Calculations with PET-OMAD-S in UPET supply the longitudinal speed of sound, entropy at 298 K, elastic constant C33 and density of the 9 crystals of space group P-3m1 gathered in the following table.

| crystal | longitudinal speed of sound (km/s) | entropy at 298 K (J/(K·mol of atoms)) | C33 (GPa) | density (g/cm³) |
|---|---|---|---|---|
| MgPb2S3 | 4.1 | 38.36 | 115.3 | 6.5 |
| NiCuSb2 | 4.2 | 38.08 | 152.9 | 8.5 |
| SrZn2As2 | 4.3 | 37.75 | 96.7 | 5.6 |
| Cd2SnS3 | 4.3 | 39.94 | 95.3 | 5.8 |
| Al3Pt2 | 5.1 | 29.51 | 285.3 | 9.9 |
| Y2O3 | 6.1 | 21.24 | 172.9 | 5.7 |
| YAl2Si2 | 6.2 | 26.16 | 121.7 | 3.4 |
| Hf2TiC2N | 6.6 | 17.86 | 457.1 | 10.9 |
| Sc2GaN3 | 8.1 | 17.36 | 401.0 | 5.3 |

In general, a higher elastic constant C33 goes with a lower entropy at 298 K, though not in every case. Against this tendency, MgPb2S3 has a higher elastic constant C33 than SrZn2As2 (115.3 GPa against 96.7 GPa) but a higher entropy at 298 K (38.36 J/(K·mol of atoms) against 37.75 J/(K·mol of atoms)). Of the crystals listed, Hf2TiC2N has the highest elastic constant C33, 457.1 GPa, and Cd2SnS3 the lowest, 95.3 GPa.